The table covers 6 crystals of space group C222 that contain carbon. Its columns give the mean nearest-neighbour distance and lattice parameter c, computed with r2SCAN in the unnamed code.

```
crystal	mean nearest-neighbour distance (Å)	c (Å)
TiC2O6	1.42	5.369
Si2CO6	1.48	5.237
Sn2Se6C	2.25	7.333
Sn2Te6C	2.47	7.852
Sn2CO6	1.62	6.021
Ge2CO6	1.53	5.484
```

Here mean nearest-neighbour distance and lattice parameter c mostly rise together. A larger mean nearest-neighbour distance usually comes with a larger lattice parameter c. Si2CO6 is an exception. Its mean nearest-neighbour distance is larger than that of TiC2O6 (1.48 Å against 1.42 Å). Yet its lattice parameter c is smaller: 5.237 Å against 5.369 Å.

Look at this series, where one element moves down a group: Si2CO6 1.48 Å, Ge2CO6 1.53 Å, Sn2CO6 1.62 Å. The mean nearest-neighbour distance rises at every step. Sn2Te6C has the largest mean nearest-neighbour distance in the table, at 2.47 Å. TiC2O6 has the smallest mean nearest-neighbour distance, at 1.42 Å.